Point defects in crystals that contain selenium compared by maximum gap near the Fermi level and maximum atomic spin moment

The table below lists the maximum gap near the Fermi level and maximum atomic spin moment of 6 point defects in crystals that contain selenium, as calculated with WC in GPAW 26.7.0. The crystal structures had been relaxed beforehand with another method, PBE.

```
crystal       crystal structure                                                defect  max. gap near the Fermi level (eV)  max. spin moment of an atom (μB)
ScSb3Te4Se2                   –                     Ti-doped, sheet, cell of 20 atoms                                0.70                             0.619
NaTiCu3Se4                P-43m                            Cd-doped, cell of 36 atoms                                0.67                             0.124
ZnAl2Se4                    I-4                            Ge-doped, cell of 35 atoms                                1.18                             0.115
LiCrSeS                     R3m                    S-on-Se antisite, cell of 28 atoms                                0.93                             2.779
Zn3Be2Te3Se2                R3m  Be vacancy (next to 1 Se and 3 Te), cell of 29 atoms                                0.73                             0.000
ZnSe                      I-4m2       6.25% In, −1% biaxial strain in the (001) plane                                0.78                             0.134
```

Of all the crystals listed, the S-on-Se antisite in LiCrSeS has the largest maximum atomic spin moment (2.779 μB) and the Be vacancy in Zn3Be2Te3Se2 the smallest (0.000 μB). There is no obvious connection here between maximum gap near the Fermi level and maximum atomic spin moment. Averaged over the 3 crystals that contain zinc, the maximum atomic spin moment is 0.083 μB. Over the remaining crystals it is 1.174 μB.